## A table of mean nearest-neighbour distance and minimum direct gap for crystals of space group R3m

For 11 crystals of space group R3m, the mean nearest-neighbour distance and minimum direct gap given below were calculated with PBEsol in GPAW. Calculations of this kind do not show whether all of these crystals can be made, and some of them exist only on paper.

```
crystal,mean nearest-neighbour distance (Å),minimum direct gap (eV)
MgTiO3,1.873,3.22
BaSr2TiMoO8,1.942,2.86
CaTiO3,1.979,2.97
HfGe2N4,1.983,1.00
SrTiO3,2.078,2.29
ScAgO2,2.102,1.94
SrSnO2,2.198,2.42
AlBBiAs,2.249,0.32
ScAgS2,2.480,1.80
Mg2AsI,2.609,0.69
Cs2TeI3Cl3,2.953,2.03
```

The mean nearest-neighbour distance broadly decreases as the minimum direct gap increases across the table. SrSnO2 is an exception: its minimum direct gap is larger than that of HfGe2N4 (2.42 eV against 1.00 eV), yet its mean nearest-neighbour distance is larger (2.198 Å against 1.983 Å). Among these crystals, the minimum direct gap is largest for MgTiO3 (3.22 eV) and smallest for AlBBiAs (0.32 eV). Replacing one element by its heavier group neighbours lowers the minimum direct gap at every step: MgTiO3 3.22 eV, CaTiO3 2.97 eV, SrTiO3 2.29 eV. A mean minimum direct gap of 2.62 eV is found for the 6 crystals that contain oxygen, compared with 1.17 eV for all others.